Computed band gap and Debye temperature for crystals that contain magnesium

For this table we took 17 crystals that contain magnesium and ran WC calculations in SIESTA to get their band gap and Debye temperature. The mean atomic mass in the table was not a calculated result. It followed directly from the formula.

| crystal | structure | band gap (eV) | elastic Debye temperature (K) | mean atomic mass (u) |
|---|---|---|---|---|
| MgHgPb2As4 | I-4 | 0.000 | 169.8 | 117.4 |
| MgTe | wurtzite | 2.529 | 176.3 | 76.0 |
| Mg2TeSe | R3m | 1.742 | 205.9 | 63.8 |
| MgHgSn2As4 | I-4 | 0.000 | 210.2 | 95.3 |
| MgTe | NiAs type | 0.868 | 249.8 | 76.0 |
| MgSn3Se4 | Pm-3m | 0.000 | 260.3 | 87.0 |
| MgGeAs2 | I-42d | 0.520 | 274.6 | 61.7 |
| MgCdSi2As4 | I-4 | 1.048 | 301.8 | 61.6 |
| MgPd | P4/mmm | 0.000 | 305.7 | 65.4 |
| MgAuF3 | cubic perovskite | 0.000 | 317.4 | 55.7 |
| Mg8SiGe3 | Pm-3m | 0.350 | 477.0 | 36.7 |
| MgAl3 | Cmmm | 0.000 | 479.4 | 26.3 |
| Mg4SiGe | P4/mmm | 0.246 | 508.5 | 33.0 |
| Mg8Si3Ge | Pm-3m | 0.207 | 543.4 | 29.3 |
| CaMg2N2 | P-3m1 | 2.000 | 704.1 | 23.3 |
| Mg3SO2 | P-3m1 | 0.243 | 719.2 | 22.8 |
| MgGeN2 | R-3m | 2.058 | 818.0 | 31.2 |

MgGeN2 stood out with the highest Debye temperature of the set, 818.0 K, and MgHgPb2As4 with the lowest Debye temperature, 169.8 K. On the whole, Debye temperature and mean atomic mass pulled in opposite directions here. Where the Debye temperature was higher, the mean atomic mass was mostly lower. An exception we marked was MgSn3Se4. Its Debye temperature of 260.3 K was higher than the 205.9 K of Mg2TeSe, but its mean atomic mass of 87.0 u came out higher than the 63.8 u of Mg2TeSe. We grouped together the 3 crystals that contain tellurium. Their Debye temperature averaged 210.7 K, while the other crystals averaged 435.0 K.

Calculations like these did not tell us whether all of these crystals can be made, and some of them exist only on paper.